### Effective hole mass, minimum direct gap and mean nearest-neighbour distance for crystals that contain oxygen: calculated values

Listed below are 11 crystals that contain oxygen with their effective hole mass, minimum direct gap and mean nearest-neighbour distance. All values were calculated with PBE in VASP 6.6.1.

```json
[
  {"crystal": "LuTlO2", "structure": "R-3m", "hole mass (mₑ)": 0.6, "minimum direct gap (eV)": 1.4, "mean nearest-neighbour distance (Å)": 2.4365},
  {"crystal": "TaPb2BiO6", "structure": "Fm-3m", "hole mass (mₑ)": 0.3, "minimum direct gap (eV)": 1.1, "mean nearest-neighbour distance (Å)": 2.2343},
  {"crystal": "BaZr2PbO6", "structure": "Cmcm", "hole mass (mₑ)": 0.8, "minimum direct gap (eV)": 3.2, "mean nearest-neighbour distance (Å)": 2.2311},
  {"crystal": "Mg2Zn3O5", "structure": "R-3m", "hole mass (mₑ)": 1.2, "minimum direct gap (eV)": 1.7, "mean nearest-neighbour distance (Å)": 2.1435},
  {"crystal": "Sr2TiPbO6", "structure": "P4mm", "hole mass (mₑ)": 1.5, "minimum direct gap (eV)": 1.2, "mean nearest-neighbour distance (Å)": 2.1071},
  {"crystal": "LaHfTaO6", "structure": "P312", "hole mass (mₑ)": 2.1, "minimum direct gap (eV)": 4.3, "mean nearest-neighbour distance (Å)": 2.0686},
  {"crystal": "BaZrAl2O6", "structure": "R32", "hole mass (mₑ)": 1.1, "minimum direct gap (eV)": 3.1, "mean nearest-neighbour distance (Å)": 2.0165},
  {"crystal": "La2SiPbO6", "structure": "I4/m", "hole mass (mₑ)": 1.9, "minimum direct gap (eV)": 2.4, "mean nearest-neighbour distance (Å)": 1.9992},
  {"crystal": "Li8TiO6", "structure": "R-3", "hole mass (mₑ)": 1.2, "minimum direct gap (eV)": 3.5, "mean nearest-neighbour distance (Å)": 1.9399},
  {"crystal": "HfSi2PbO8", "structure": "Pmmm", "hole mass (mₑ)": 2.2, "minimum direct gap (eV)": 0.3, "mean nearest-neighbour distance (Å)": 1.9084},
  {"crystal": "GeC2O6", "structure": "C2", "hole mass (mₑ)": 2.1, "minimum direct gap (eV)": 4.5, "mean nearest-neighbour distance (Å)": 1.4305}
]
```

The mean nearest-neighbour distance and the effective hole mass broadly run in opposite directions: the crystals with a larger mean nearest-neighbour distance mostly have a smaller effective hole mass. This does not hold for LaHfTaO6 and Li8TiO6. The mean nearest-neighbour distance of LaHfTaO6 is larger (2.0686 Å against 1.9399 Å), but its effective hole mass is larger, at 2.1 mₑ against 1.2 mₑ. Of all crystals listed, LuTlO2 has the largest mean nearest-neighbour distance, at 2.4365 Å, and GeC2O6 the smallest, at 1.4305 Å.